Here 10 crystals with the half-Heusler structure are listed with effective hole mass and band gap. These values were calculated in Quantum ESPRESSO with LDA.

```
crystal	hole mass (mₑ)	band gap (eV)
MgHF	0.817	4.09
CaHF	2.200	4.41
BaHF	5.595	3.40
NbCoSi	0.523	0.81
HfPdSn	0.499	0.43
HfPtSn	0.398	0.94
YPtSb	0.110	0.43
SrHF	6.305	4.24
TiPdGe	0.836	0.75
LaPtSb	0.076	0.31
```

In most pairs of crystals, the one with the larger band gap also has the larger effective hole mass. One exception is HfPtSn. Its band gap of 0.94 eV exceeds the 0.75 eV of TiPdGe. Its effective hole mass, 0.398 mₑ, is nevertheless smaller than the 0.836 mₑ of TiPdGe.